**Calculated substitution energy and density of states near the Fermi level for germanium-doped crystals**

Each row gives one of 10 germanium-doped crystals, with the substitution energy and density of states near the Fermi level calculated with PBEsol in Quantum ESPRESSO.

```json
[
  {"crystal": "Mg4InSb", "crystal structure": "R-3m", "defect": "Ge-doped, cell of 24 atoms", "substitution energy (eV)": 0.1, "DOS within 0.4 eV of the Fermi level (states/eV per atom)": 0.23},
  {"crystal": "NiPdSi", "crystal structure": "Amm2", "defect": "Ge-doped, cell of 27 atoms", "substitution energy (eV)": 0.8, "DOS within 0.4 eV of the Fermi level (states/eV per atom)": 0.27},
  {"crystal": "Al2Ni", "crystal structure": "I4/mmm", "defect": "Ge-doped, cell of 27 atoms", "substitution energy (eV)": 0.7, "DOS within 0.4 eV of the Fermi level (states/eV per atom)": 0.29},
  {"crystal": "Zr2Si", "crystal structure": "I4/mcm", "defect": "Ge-doped, cell of 24 atoms", "substitution energy (eV)": 0.1, "DOS within 0.4 eV of the Fermi level (states/eV per atom)": 0.57},
  {"crystal": "CaCuP", "crystal structure": "P6_3/mmc", "defect": "Ge-doped, cell of 24 atoms", "substitution energy (eV)": 1.3, "DOS within 0.4 eV of the Fermi level (states/eV per atom)": 0.15},
  {"crystal": "Pt2MoSi3", "crystal structure": "Pmc2_1", "defect": "Ge-doped, cell of 24 atoms", "substitution energy (eV)": 0.6, "DOS within 0.4 eV of the Fermi level (states/eV per atom)": 0.22},
  {"crystal": "Nb6AlAs", "crystal structure": "Pm-3", "defect": "Ge-doped, cell of 32 atoms", "substitution energy (eV)": 0.3, "DOS within 0.4 eV of the Fermi level (states/eV per atom)": 1.03},
  {"crystal": "SrMn2As2", "crystal structure": "P-3m1", "defect": "Ge-doped, cell of 30 atoms", "substitution energy (eV)": 1.0, "DOS within 0.4 eV of the Fermi level (states/eV per atom)": 0.81},
  {"crystal": "Sb", "crystal structure": "R-3m", "defect": "Ge-doped, cell of 32 atoms", "substitution energy (eV)": 0.2, "DOS within 0.4 eV of the Fermi level (states/eV per atom)": 0.26},
  {"crystal": "Al3Cu", "crystal structure": "P-3m1", "defect": "Ge-doped, cell of 36 atoms", "substitution energy (eV)": 0.4, "DOS within 0.4 eV of the Fermi level (states/eV per atom)": 0.32}
]
```

The density of states near the Fermi level ranges from 0.15 states/eV per atom for Ge-doped CaCuP to 1.03 states/eV per atom for Ge-doped Nb6AlAs. In this table, the density of states near the Fermi level and the substitution energy show no clear relation. Energies are for neutral defects and refer to the pure elements as the source and sink of atoms.